Films that contain tellurium: calculated ionisation energy, electron affinity and band gap

Using GPAW 26.7.0, I obtained the ionisation energy, electron affinity and band gap of 10 films that contain tellurium at the HSE06@PBE level. These calculated values are listed in the table. I took the crystal structures from earlier relaxations performed with r2SCAN.

| crystal | crystal structure | film | ionisation energy (eV) | electron affinity (eV) | band gap (eV) |
|---|---|---|---|---|---|
| Mg2Cd2HgTeSe4(100) | C2 | 9.7 Å | 6.337 | 4.47 | 1.869 |
| Zn2TeS(11-20) | R3m | 8.1 Å | 6.019 | 3.32 | 2.700 |
| Cd3TeSeS(100) | Imm2 | 4.4 Å | 5.855 | 3.48 | 2.374 |
| MgZn2Te3(100) | Imm2 | 10.9 Å | 5.838 | 3.14 | 2.698 |
| BaTeS2(100) | P-42_1m | 14.4 Å | 5.775 | 3.74 | 2.039 |
| ZnCd2Te3(100) | Imm2 | 8.9 Å | 5.710 | 3.48 | 2.233 |
| ZnCdHgTe3(100) | Imm2 | 6.7 Å | 5.488 | 3.66 | 1.831 |
| Zn5HgTe6(010) | Cm | 19.5 Å | 5.487 | 3.61 | 1.877 |
| RbInTe2(101) | I4/mcm | 11.3 Å | 5.156 | 3.06 | 2.099 |
| Pb6Te5Se(10-10) | P-3m1 | 7.8 Å | 5.078 | 4.00 | 1.078 |

The electron affinity and the band gap broadly run against each other in this table. A larger electron affinity usually comes with a smaller band gap. This does not hold for Zn2TeS(11-20) and RbInTe2(101). Although Zn2TeS(11-20) has the larger electron affinity (3.32 eV against 3.06 eV), its band gap (2.700 eV) is larger than that of RbInTe2(101) (2.099 eV). The calculated electron affinity is smallest for RbInTe2(101), with 3.06 eV, and largest for Mg2Cd2HgTeSe4(100), with 4.47 eV. The 3 crystals that contain selenium have a mean electron affinity of 3.98 eV, compared with 3.43 eV for the remaining ones.